The table below lists the volume per atom and density of 7 crystals of space group P6_3/mmc, calculated with PET-OMat-S in UPET. Unlike the other columns, the mean atomic mass was not calculated. It is fixed by the formula of each crystal.

```
crystal,mean atomic mass (u),volume per atom (Å³),density (g/cm³)
LiTaF3,48.98,18.026,4.51
SrTiO3,36.70,12.672,4.81
Cr3Ge,57.15,12.288,7.72
Ti3Bi,88.15,18.904,7.74
Zr3Bi,120.66,23.122,8.67
TiPd3,91.78,15.100,10.09
Hf3Bi,186.11,22.817,13.54
```

The volume per atom ranges from 12.288 Å³ for Cr3Ge to 23.122 Å³ for Zr3Bi. Crystals with a higher mean atomic mass tend to have a larger volume per atom as well, although the trend is not perfect. Cr3Ge and LiTaF3 go against this tendency. The mean atomic mass is higher for Cr3Ge (57.15 u) than for LiTaF3 (48.98 u), whereas the volume per atom of Cr3Ge, 12.288 Å³, is smaller than that of LiTaF3, 18.026 Å³.